**Data brief: density of states near the Fermi level, outward shift of the neighbours and maximum shift of a host atom of point defects in crystals that contain silicon**

Calculations with PBEsol in VASP 6.6.1 gave the density of states near the Fermi level, outward shift of the neighbours and maximum shift of a host atom of 9 point defects in crystals that contain silicon, which are listed in the table.

```json
[
  {"crystal": "CoNiSi4", "crystal structure": "R-3m", "defect": "Co-on-Ni antisite, cell of 24 atoms", "DOS within 0.4 eV of the Fermi level (states/eV per atom)": 0.22, "mean outward shift of neighbours (Å)": -0.027, "max. shift of a host atom (Å)": 0.029},
  {"crystal": "BaLaAl2Si2", "crystal structure": "P6/mmm", "defect": "Ba-on-La antisite, cell of 36 atoms", "DOS within 0.4 eV of the Fermi level (states/eV per atom)": 0.55, "mean outward shift of neighbours (Å)": 0.073, "max. shift of a host atom (Å)": 0.093},
  {"crystal": "Si2Ge3C", "crystal structure": "Cm", "defect": "Ge-on-Si antisite (next to 2 C), cell of 36 atoms", "DOS within 0.4 eV of the Fermi level (states/eV per atom)": 0.10, "mean outward shift of neighbours (Å)": 0.104, "max. shift of a host atom (Å)": 0.105},
  {"crystal": "CoIrSi4", "crystal structure": "R-3m", "defect": "Si-on-Co antisite, cell of 24 atoms", "DOS within 0.4 eV of the Fermi level (states/eV per atom)": 0.29, "mean outward shift of neighbours (Å)": 0.161, "max. shift of a host atom (Å)": 0.169},
  {"crystal": "Ni2Si", "crystal structure": "Pnma", "defect": "Si vacancy, cell of 23 atoms", "DOS within 0.4 eV of the Fermi level (states/eV per atom)": 0.48, "mean outward shift of neighbours (Å)": -0.019, "max. shift of a host atom (Å)": 0.185},
  {"crystal": "TiNiSi4", "crystal structure": "R-3m", "defect": "Ni vacancy, cell of 23 atoms", "DOS within 0.4 eV of the Fermi level (states/eV per atom)": 0.39, "mean outward shift of neighbours (Å)": -0.058, "max. shift of a host atom (Å)": 0.214},
  {"crystal": "Si4GeC", "crystal structure": "P3m1", "defect": "Ge vacancy, cell of 23 atoms", "DOS within 0.4 eV of the Fermi level (states/eV per atom)": 0.22, "mean outward shift of neighbours (Å)": 0.202, "max. shift of a host atom (Å)": 0.412},
  {"crystal": "Si4GeC3", "crystal structure": "P-4m2", "defect": "C-on-Si antisite (next to 2 C), cell of 32 atoms", "DOS within 0.4 eV of the Fermi level (states/eV per atom)": 0.14, "mean outward shift of neighbours (Å)": -0.142, "max. shift of a host atom (Å)": 0.494},
  {"crystal": "Si2GeC", "crystal structure": "P6_3mc", "defect": "Si vacancy (3-fold site), cell of 31 atoms", "DOS within 0.4 eV of the Fermi level (states/eV per atom)": 0.19, "mean outward shift of neighbours (Å)": 0.068, "max. shift of a host atom (Å)": 1.912}
]
```

Sorting by the maximum shift of a host atom did not bring the outward shift of the neighbours into any clear order here. For the 3 entries that contain nickel, the mean outward shift of the neighbours came to -0.035 Å. For the others it came to 0.078 Å.